### Calculated formation energy, mean nearest-neighbour distance and density of states near the Fermi level of crystals that contain silicon

The table lists formation energy, mean nearest-neighbour distance and density of states near the Fermi level for 7 crystals that contain silicon, calculated with optB88-vdW in CP2K 2026.2. Mean atomic mass comes from the formula, not from the calculations. Not all of these crystals are necessarily makeable, which these calculations cannot show. Some exist only on paper.

| crystal | structure | formation energy (eV/atom) | mean nearest-neighbour distance (Å) | DOS within 0.2 eV of the Fermi level (states/eV per atom) | mean atomic mass (u) |
|---|---|---|---|---|---|
| TiMoSi2 | Pmc2_1 | -0.359 | 2.4973 | 0.8 | 50.00 |
| YNbCu2Si4 | P4mm | -0.315 | 2.5554 | 0.3 | 52.66 |
| ZrTiWSi6 | P2 | -0.313 | 2.5726 | 0.3 | 54.60 |
| RuSi | CsCl type | -0.410 | 2.5558 | 0.1 | 64.58 |
| TaWSi3Ge | Cm | -0.080 | 2.6611 | 0.2 | 86.95 |
| ZrTaSi | P4/nmm | -0.657 | 2.7546 | 0.5 | 100.09 |
| Hf2SiGe | C2/m | -0.421 | 2.7090 | 0.4 | 114.42 |

Crystals with a larger mean nearest-neighbour distance mostly have a higher mean atomic mass as well. ZrTiWSi6 and RuSi break the pattern. The mean nearest-neighbour distance of ZrTiWSi6 is larger (2.5726 Å against 2.5558 Å), but its mean atomic mass is lower (54.60 u against 64.58 u). Mean nearest-neighbour distance ranges from 2.4973 Å for TiMoSi2 to 2.7546 Å for ZrTaSi.